# Crystals of space group Ama2 that contain germanium: lattice parameter b and minimum direct gap

We calculated the lattice parameter b and minimum direct gap of 6 crystals of space group Ama2 that contain germanium with r2SCAN, using VASP 6.6.1, and collect the values below.

```
crystal,b (Å),minimum direct gap (eV)
Ag2GePbTe4,11.4472,0.85
BaHgGeSe4,11.1598,1.64
SiGe,11.0873,0.67
Ag2GePbSe4,10.8250,1.40
Ag2GePbS4,10.3839,1.80
Ag2GePbO4,9.2725,1.91
```

- The lattice parameter b and the minimum direct gap tend to move in opposite directions. Where the lattice parameter b is larger, the minimum direct gap is mostly smaller.
- Compare Ag2GePbTe4 and SiGe: the lattice parameter b is 11.4472 Å for Ag2GePbTe4 and 11.0873 Å for SiGe, while the minimum direct gap is 0.85 eV and 0.67 eV. Against the tendency, the minimum direct gap of Ag2GePbTe4 is larger.
- Ag2GePbTe4 reaches the largest lattice parameter b in the table (11.4472 Å), while Ag2GePbO4 has the smallest (9.2725 Å).